### Crystals that contain nitrogen: calculated elastic constant C44 and Debye temperature

For 8 crystals that contain nitrogen, we calculated the elastic constant C44 and Debye temperature with PET-OMAD-S, using UPET 0.3.1, and the results are collected in the table below.

```
crystal    structure  C44 (GPa)  elastic Debye temperature (K)
TiMoN2         P-3m1        210                          781.9
YSc4In2N7        R3m         96                          634.7
Y2InN3        I4/mmm        103                          540.4
Ga3InN4        P-43m        114                          516.4
Hf2TaC2N       P-3m1        209                          514.5
Ga3AsN2        I-4m2         78                          402.9
AlGa2As2N      I-4m2         54                          364.9
Al3In3PN5       P3m1         18                          306.5
```

Crystals with a higher elastic constant C44 tend to have a higher Debye temperature as well. The trend does not hold for Hf2TaC2N and YSc4In2N7. Although the elastic constant C44 of Hf2TaC2N, 209 GPa, is higher than that of YSc4In2N7, 96 GPa, its Debye temperature is lower, at 514.5 K against 634.7 K. The Debye temperature ranges from 306.5 K for Al3In3PN5 up to 781.9 K for TiMoN2.